Crystals of two elements, calculated net spin moment per atom, degree of spin polarisation near the Fermi level and density of states near the Fermi level

Calculations with LDA in GPAW gave net spin moment per atom, degree of spin polarisation near the Fermi level and density of states near the Fermi level for 12 crystals of two elements, as tabulated below. The calculations used structures previously relaxed with PBEsol. Mean atomic mass comes directly from the chemical formula, not from the calculations.

```
crystal  structure  net moment per atom (μB)  mean atomic mass (u)  degree of spin polarisation (%)  DOS within 0.2 eV of the Fermi level (states/eV per atom)
MnCd2       P4/mmm                       1.1                  93.3                               47                                                      0.832
Co3Ni2        C2/m                       1.2                  58.8                               67                                                      1.008
CoAg          P2/m                       0.8                  83.4                               73                                                      1.168
MnFe3         P2/m                       1.7                  55.6                               37                                                      1.155
Co7Rh3        P3m1                       1.2                  72.1                               14                                                      1.134
FeCo          P2/c                       2.1                  57.4                               53                                                      1.210
Co2Pt    CdI2 type                       1.2                 104.3                               57                                                      0.860
CrS      NiAs type                       1.1                  42.0                                3                                                      0.928
Co3Ge2       P-6m2                       0.3                  64.4                               33                                                      1.054
AlRu3        Fm-3m                       0.2                  82.5                                6                                                      1.211
CrSe     NiAs type                       1.6                  65.5                               28                                                      0.822
Co5Pd2        C2/m                       1.3                  72.5                               67                                                      1.072
```

Density of states near the Fermi level does not follow mean atomic mass in any clear way across this table. Density of states near the Fermi level is highest for AlRu3 (1.211 states/eV per atom) and lowest for CrSe (0.822 states/eV per atom). Co3Ge2 and CrSe have nearly the same mean atomic mass, 64.4 u and 65.5 u, but clearly different density of states near the Fermi level: 1.054 states/eV per atom against 0.822 states/eV per atom.